### Computed distance to the site's neighbours and density of states near the Fermi level for point defects in crystals that contain selenium

Below are 19 point defects in crystals that contain selenium. For each one the table gives the distance to the site's neighbours and density of states near the Fermi level, as calculated with PBE+D3(BJ) in VASP 6.6.1.

| crystal | crystal structure | defect | mean distance to neighbours (Å) | DOS within 0.4 eV of the Fermi level (states/eV per atom) |
|---|---|---|---|---|
| NbTeSe | P-3m1 | S-doped, cell of 24 atoms | 2.4344 | 0.721 |
| Nb3VTe4Se4 | P3m1 | 8.33% I | 2.7873 | 0.675 |
| VSeS | P3m1 | 8.33% Br | 2.5349 | 0.523 |
| TaMoSe3S | P3m1 | 16.7% As, +1% biaxial strain in the (0001) plane | 2.7185 | 0.480 |
| TaSe2 | CdI2 type | Ti-doped, −3% biaxial strain in the (0001) plane, cell of 27 atoms | 2.5313 | 0.458 |
| Pt4Te4Se3S | P3m1 | 8.33% As | 2.5349 | 0.345 |
| NbSnSeS3 | P3m1 | W-doped, cell of 24 atoms | 2.4905 | 0.318 |
| PtTeSe | P3m1 | As-doped, cell of 27 atoms | 2.5576 | 0.314 |
| Pt5Te2Se7S | Cm | 7.14% Cl | 2.6171 | 0.310 |
| ZrHf2Te2Se4 | C2/m | 12.5% Sb | 2.8836 | 0.310 |
| TaWSe2S2 | P3m1 | 25% Sb | 2.9974 | 0.304 |
| TaW3Se8 | P-6m2 | 4.17% P | 2.4201 | 0.287 |
| NbW2MoSe8 | P-6m2 | Br-doped, cell of 36 atoms | 2.6296 | 0.284 |
| Pt2TeSe2S | Pm | Sb-doped, cell of 24 atoms | 2.6660 | 0.281 |
| PtSeS | P2/m | 25% Sb | 2.6556 | 0.240 |
| HfTiSe2S2 | Pm | P-doped, cell of 24 atoms | 2.4875 | 0.221 |
| Hf2Te2SeS | P3m1 | N-doped, cell of 24 atoms | 2.0661 | 0.218 |
| Zr2Pt3Se7S3 | P3m1 | 4.76% As | 2.4896 | 0.194 |
| GaSbTeSe2 | R3m | Bi-doped, cell of 35 atoms | 3.0045 | 0.190 |

At the top end of the density of states near the Fermi level range sits S-doped NbTeSe with 0.721 states/eV per atom, and at the bottom end sits Bi-doped GaSbTeSe2 with 0.190 states/eV per atom. There is no obvious link between density of states near the Fermi level and distance to the site's neighbours among these crystals. A mean density of states near the Fermi level of 0.499 states/eV per atom applies to the 4 crystals that contain niobium, against 0.312 states/eV per atom for all other entries.